This table contains density of states near the Fermi level and Fermi velocity of 14 crystals that contain lanthanum. The values come from PBE calculations run in CP2K. Structures used here come from an earlier relaxation with PBEsol. Unlike the other columns, the mean atomic mass does not come from the calculations but from the formula.

\begin{tabular}{lrrr}
\hline
crystal & mean atomic mass (u) & DOS within 0.2 eV of the Fermi level (states/eV per atom) & mean Fermi velocity (×10⁵ m/s) \\
\hline
La2BiSb (R-3m) & 152.14 & 0.166 & 6.00 \\
LaGaHg (P-6m2) & 136.41 & 0.725 & 4.26 \\
LaTe (rock salt) & 133.25 & 0.571 & 8.27 \\
LaGaIn (P-6m2) & 107.82 & 0.516 & 5.46 \\
LaGaCd (P-6m2) & 107.01 & 0.783 & 3.90 \\
LaVMo2 (P2/m) & 95.44 & 1.058 & 3.25 \\
LaLuPCl (R3m) & 95.08 & 0.359 & 5.26 \\
LaZnGa (P-6m2) & 91.34 & 0.870 & 3.40 \\
LaMnZn2 (P4/mmm) & 81.15 & 0.744 & 3.96 \\
LaMgGa (P-6m2) & 77.65 & 0.879 & 3.22 \\
LaO (rock salt) & 77.45 & 0.409 & 8.62 \\
LaNi2Si (R-3m) & 71.10 & 0.722 & 4.26 \\
LaC2 (I4/mmm) & 54.31 & 0.303 & 8.37 \\
LaH2 (fluorite) & 46.98 & 0.288 & 5.54 \\
\hline
\end{tabular}

Crystals with a higher density of states near the Fermi level tend to have a lower Fermi velocity. LaTe and LaLuPCl do not follow this tendency. LaTe has the higher density of states near the Fermi level (0.571 states/eV per atom against 0.359 states/eV per atom), but its Fermi velocity is higher (8.27 ×10⁵ m/s against 5.26 ×10⁵ m/s). The comparison of LaO with La2BiSb runs against the tendency too: density of states near the Fermi level is 0.409 states/eV per atom for LaO and 0.166 states/eV per atom for La2BiSb, so LaO has the higher density of states near the Fermi level, but Fermi velocity is 8.62 ×10⁵ m/s for LaO and 6.00 ×10⁵ m/s for La2BiSb, which makes it higher for LaO.